This table lists the band gap and mean nearest-neighbour distance of 8 crystals that contain sulfur, which I calculated with PBEsol in VASP.

```
crystal	structure	band gap (eV)	mean nearest-neighbour distance (Å)
SrSO3	P2_1/m	4.3	1.752
MgCu7Se2S6	P3m1	0.0	2.246
Zn3SeS2	Imm2	1.7	2.338
Ga2CdSe2S2	C2	1.7	2.361
SnS2	I4/mcm	0.0	2.380
Zr2HfVS8	C222	0.0	2.425
Pd3Pb2S2	R-3m	0.0	2.501
AgBiS2	P4/mmm	0.0	2.737
```

Of all the crystals here, AgBiS2 has the largest mean nearest-neighbour distance (2.737 Å) and SrSO3 the smallest mean nearest-neighbour distance (1.752 Å). Crystals with a larger mean nearest-neighbour distance mostly have a smaller band gap. This does not hold for Ga2CdSe2S2 and MgCu7Se2S6: Ga2CdSe2S2 has the larger mean nearest-neighbour distance of the two, 2.361 Å against 2.246 Å, and still the larger band gap, 1.7 eV against 0.0 eV.